## Table of Debye temperature and volume per atom for crystals that contain selenium

Calculated values of Debye temperature and volume per atom are given below for 10 crystals that contain selenium. All calculations were performed with PET-OMat-S in UPET.

```
crystal       structure  elastic Debye temperature (K)  volume per atom (Å³)
Bi2Sb2Te3Se3         Cm                          122.7                  33.5
Cd4TeSe2S            P1                          179.8                  30.4
YSe           rock salt                          200.0                  24.0
Mg2GaAgSe4        I-42m                          214.5                  26.3
ZnIn2SeS3            Cm                          242.5                  25.7
TaCu3SeS3           R3m                          250.9                  21.6
Ge8Se5S3           C2/m                          302.0                  21.8
AlMo4Se8          F-43m                          306.7                  20.8
Mg2MnSe3           Immm                          351.7                  20.7
Li8SeS3           Pm-3m                          503.8                  16.0
```

Crystals with a larger volume per atom mostly have a lower Debye temperature. Not all crystals follow this pattern. For Mg2GaAgSe4, the volume per atom is 26.3 Å³ and thus larger than the 24.0 Å³ of YSe, while the Debye temperature of Mg2GaAgSe4 (214.5 K) is higher than that of YSe (200.0 K).

It is not shown by these calculations whether all of the crystals can be made. Some are known only on paper.